### Calculated density and lattice parameter a for crystals of space group P-4m2 that contain antimony

For 7 crystals of space group P-4m2 that contain antimony, we calculated the density and lattice parameter a with AM05, running SIESTA. Here is what came out. We did not calculate the mean atomic mass. It is simply worked out from the formula.

| crystal | mean atomic mass (u) | density (g/cm³) | a (Å) |
|---|---|---|---|
| GaInSb2 | 107.02 | 5.509 | 4.50 |
| AlGa2InSb4 | 96.04 | 5.197 | 4.43 |
| Ga2SbP | 73.05 | 4.919 | 4.11 |
| GaAlSb2 | 85.06 | 4.812 | 4.37 |
| Al2GaInSb4 | 90.69 | 4.877 | 4.44 |
| Al2SbP | 51.67 | 3.443 | 4.13 |
| In2SbP | 95.59 | 5.208 | 4.42 |

At the top end of the lattice parameter a column is GaInSb2 (4.50 Å), and at the bottom end is Ga2SbP (4.11 Å). As a rough rule here, the larger the lattice parameter a, the higher the mean atomic mass. A case that breaks the pattern is Al2GaInSb4 next to AlGa2InSb4. Its lattice parameter a is larger, 4.44 Å compared with 4.43 Å, and still its mean atomic mass is lower, 90.69 u compared with 96.04 u. For the 4 crystals that contain indium, the lattice parameter a comes to 4.45 Å on average, against 4.20 Å for the remaining ones. For Al2SbP 4.13 Å, Ga2SbP 4.11 Å, In2SbP 4.42 Å, with one element swapped for the next one down the group, the lattice parameter a changes direction along the way.